**Films with (010) faces: electron affinity and minimum direct gap**

For 7 films with (010) faces we give the electron affinity and minimum direct gap. All values were computed with PBE using GPAW 26.7.0.

```
crystal        crystal structure    film  electron affinity (eV)  minimum direct gap (eV)
ZnAs(010)                   Pbca   3.7 Å                     3.6                    1.367
RbAuBr3(010)                C2/m  14.9 Å                     5.5                    0.942
Ga3AlAs4(010)                 Cm   8.1 Å                     3.8                    1.543
Cs2BrCl(010)                C2/m   7.7 Å                     1.5                    3.598
GeSe2(010)                  Fdd2  10.1 Å                     4.8                    1.074
CsPbBr3(010)                Pnma   7.0 Å                     3.1                    3.130
MgSiP2(010)               Pna2_1  12.1 Å                     3.9                    1.787
```

The extremes of electron affinity are RbAuBr3(010) with 5.5 eV and Cs2BrCl(010) with 1.5 eV. The minimum direct gap tends to fall as the electron affinity rises. The tendency does not hold for MgSiP2(010) and ZnAs(010). Although MgSiP2(010) has the larger electron affinity of the two (3.9 eV, 3.6 eV), its minimum direct gap of 1.787 eV is larger than the 1.367 eV of ZnAs(010).